### Table of band gaps for crystals that contain selenium

This table holds calculated values for 8 crystals that contain selenium. It gives their band gaps. GLLB-SC in GPAW 26.7.0 was used. Relaxation of the structures was done earlier, with PBE. Note on the mean atomic mass: it is taken from the formula. It was not calculated.

| crystal | structure | mean atomic mass (u) | band gap (eV) |
|---|---|---|---|
| GeSeS | Cc | 61.22 | 3.325 |
| Zn3Se2S | Imm2 | 64.36 | 2.418 |
| MgZnCd2Se4 | I-4 | 78.80 | 2.281 |
| Zn3Cd3TeSe3S2 | P31m | 80.17 | 1.744 |
| ZnCdTeSe | P3m1 | 96.09 | 1.331 |
| CdSe | zinc blende | 95.69 | 1.302 |
| Zn2Hg2SeS3 | Pm | 88.39 | 0.646 |
| GeSnSe2 | Cm | 87.32 | 0.414 |

- The largest value of the band gap is 3.325 eV, for GeSeS. The smallest is 0.414 eV, for GeSnSe2.
- The band gap and the mean atomic mass tend to move in opposite directions. A larger band gap mostly goes with a lower mean atomic mass.
- One exception is ZnCdTeSe. It has a larger band gap than GeSnSe2 (1.331 eV against 0.414 eV), but a higher mean atomic mass (96.09 u against 87.32 u).